**Crystals that contain tin: minimum direct gaps**

The calculations used G0W0@PBE as implemented in VASP 6.6.1. They were carried out for 9 crystals that contain tin. The table gives the resulting minimum direct gaps. Each crystal structure was first relaxed with PBEsol. The present values were calculated afterwards. Mean atomic masses come from the formulas alone. No calculation was needed for them.

| crystal | structure | mean atomic mass (u) | minimum direct gap (eV) |
|---|---|---|---|
| SnBN2Cl | I-4m2 | 38.60 | 2.506 |
| TiPdSn | half-Heusler | 91.00 | 1.548 |
| Ge3SnTe4 | Cm | 105.88 | 0.350 |
| SiSn | R-3m | 73.40 | 0.903 |
| Si5Sn | Imm2 | 43.19 | 1.076 |
| Si3SnC4 | P-43m | 31.38 | 2.473 |
| HfGeSn2As4 | Cm | 98.53 | 0.995 |
| Si5Sn3 | P-43m | 62.07 | 0.932 |
| Si3Sn | R3m | 50.74 | 0.913 |

Crystals with a higher mean atomic mass mostly have a smaller minimum direct gap. TiPdSn does not fit this pattern when set beside Si3Sn. Its mean atomic mass is higher, 91.00 u against 50.74 u. Its minimum direct gap is larger, 1.548 eV against 0.913 eV.

The tendency also fails for HfGeSn2As4 relative to SiSn. Here HfGeSn2As4 is the crystal with the higher mean atomic mass, 98.53 u as opposed to 73.40 u. Its minimum direct gap, however, is larger than that of SiSn, with 0.995 eV as opposed to 0.903 eV. The minimum direct gap ranges from 0.350 eV for Ge3SnTe4 to 2.506 eV for SnBN2Cl.